For this report, 12 crystals that contain oxygen were studied. Their longitudinal speed of sound, Poisson's ratio, shear modulus and elastic constant C12, as calculated with PET-OMat-S in UPET, are shown in the table.

| crystal | longitudinal speed of sound (km/s) | Poisson's ratio | shear modulus (GPa) | C12 (GPa) |
|---|---|---|---|---|
| TiO2 (rutile) | 9.30 | 0.2759 | 111 | 169 |
| Sc2AlGaO6 (R3) | 8.30 | 0.3014 | 86 | 157 |
| NbO (Pm-3m) | 7.63 | 0.2787 | 125 | 123 |
| Ti2ZnNiO6 (R3) | 7.26 | 0.3270 | 67 | 153 |
| Li2CoCuO4 (I-4m2) | 6.65 | 0.2339 | 74 | 87 |
| SnO2 (Pa-3) | 6.64 | 0.2785 | 98 | 126 |
| TaAgO3 (cubic perovskite) | 5.98 | 0.3197 | 83 | 103 |
| AlGaRu4O8 (F-43m) | 5.89 | 0.4197 | 32 | 137 |
| MgCdWGeO6 (R3) | 5.06 | 0.3168 | 43 | 91 |
| YFeBi2O6 (R3) | 4.26 | 0.3337 | 34 | 104 |
| Ba2MnHgO4 (P4/mmm) | 2.97 | 0.2036 | 21 | 20 |
| WGe3Pb3O12 (R3) | 2.59 | 0.3412 | 9 | 22 |

On the whole, the longitudinal speed of sound tends to be higher where the elastic constant C12 is higher. An exception is AlGaRu4O8: its elastic constant C12 is higher than that of Li2CoCuO4 (137 GPa against 87 GPa), yet its longitudinal speed of sound is lower (5.89 km/s against 6.65 km/s). The elastic constant C12 ranges from 20 GPa for Ba2MnHgO4 up to 169 GPa for TiO2.